### Results on shear modulus, Debye temperature and bulk modulus for crystals that contain bismuth

For 8 crystals that contain bismuth, shear modulus, Debye temperature and bulk modulus were calculated with UPET at the PET-OMAD-S level, and the results are collected below.

```
crystal,structure,shear modulus (GPa),elastic Debye temperature (K),bulk modulus (GPa)
Bi3Sb2Te5,R-3m,12.3,131.86,47
Ag3Bi,Cu3Au type,23.1,178.24,82
NaBiSe2,R-3m,21.4,207.32,36
Ca2Bi,I4/mmm,23.7,225.67,32
AlGaBiAs,Pmm2,25.4,230.52,51
Al4BiSb2As,I-42m,26.9,261.22,51
Al8Bi2Sb3As3,Fmm2,28.0,269.98,53
BaCa2BiN,P4/mmm,37.1,285.55,46
```

Crystals with a higher shear modulus mostly have a higher Debye temperature as well, though not in every case. The trend does not hold for Ag3Bi and NaBiSe2. Although Ag3Bi has the higher shear modulus (23.1 GPa against 21.4 GPa), its Debye temperature is lower: 178.24 K against 207.32 K. At 285.55 K, the Debye temperature of BaCa2BiN is the highest in the set, while Bi3Sb2Te5 comes lowest with 131.86 K. Whether each of these crystals can actually be made is not shown by such calculations. Some of them exist only on paper.